### Computed band gap and electron affinity across films with (110) faces

Here are calculated values for 6 films with (110) faces, covering band gap and electron affinity, obtained with PW91 using GPAW. The geometries used here come from an earlier relaxation with r2SCAN.

| crystal | crystal structure | film | band gap (eV) | electron affinity (eV) |
|---|---|---|---|---|
| SrCaOsH6(110) | F-43m | 7.8 Å | 1.65 | 2.4 |
| SiGeO4(110) | C222_1 | 5.0 Å | 4.51 | 3.7 |
| AlSb(110) | zinc blende | 13.2 Å | 0.79 | 3.9 |
| ZrGeTe4(110) | Cmc2_1 | 11.6 Å | 0.46 | 4.1 |
| CdGeAs2(110) | I-42d | 4.3 Å | 0.94 | 4.3 |
| TiO2(110) | rutile | 13.0 Å | 2.13 | 5.3 |

Looking at the electron affinity, the extremes are TiO2(110) at 5.3 eV and SrCaOsH6(110) at 2.4 eV. The electron affinity does not follow the band gap in any clear way in this set.